Iron-doped crystals that contain ruthenium: density of states near the Fermi level and distance to the site's neighbours

Table 1 lists the density of states near the Fermi level and distance to the site's neighbours of 11 iron-doped crystals that contain ruthenium, calculated at the PBEsol level with the unnamed plane-wave code.

```
crystal	crystal structure	defect	DOS within 0.4 eV of the Fermi level (states/eV per atom)	mean distance to neighbours (Å)
BaRu2O6	P-31m	Fe-doped, cell of 27 atoms	0.445	1.8467
Ba4LaRu3O12	C2/m	Fe-doped, cell of 40 atoms	0.400	1.9069
Ru2B3	P6_3/mmc	Fe-doped, cell of 40 atoms	0.233	2.1092
ThRu2	I4_1/amd	Fe-doped, +1% biaxial strain in the (001) plane, cell of 24 atoms	1.121	2.5864
TiRu	CsCl type	Fe-doped, cell of 32 atoms	0.308	2.6073
NbAlRu2	Heusler	Fe-doped, cell of 32 atoms	0.134	2.6166
Ru	hcp	Fe-doped, cell of 36 atoms	0.787	2.6393
Ru6WMo	P-6m2	Fe-doped, cell of 24 atoms	0.971	2.6700
Al6Ni3PtRu2	P4/mmm	Fe-doped, cell of 48 atoms	0.427	2.6847
Al3Cu2Ru	Pmma	Fe-doped, cell of 24 atoms	0.343	2.7079
NiPd2RuGe2	P-4m2	Fe-doped, cell of 24 atoms	0.669	2.8713
```

In the present data, distance to the site's neighbours and density of states near the Fermi level vary largely independently of each other. Among the crystals listed, the largest distance to the site's neighbours is found for Fe-doped NiPd2RuGe2, at 2.8713 Å, while Fe-doped BaRu2O6 has the smallest, at 1.8467 Å. For Fe-doped Ru6WMo and Fe-doped Al3Cu2Ru, the distance to the site's neighbours is nearly identical (2.6700 Å, 2.7079 Å), while the density of states near the Fermi level differs clearly (0.971 states/eV per atom, 0.343 states/eV per atom).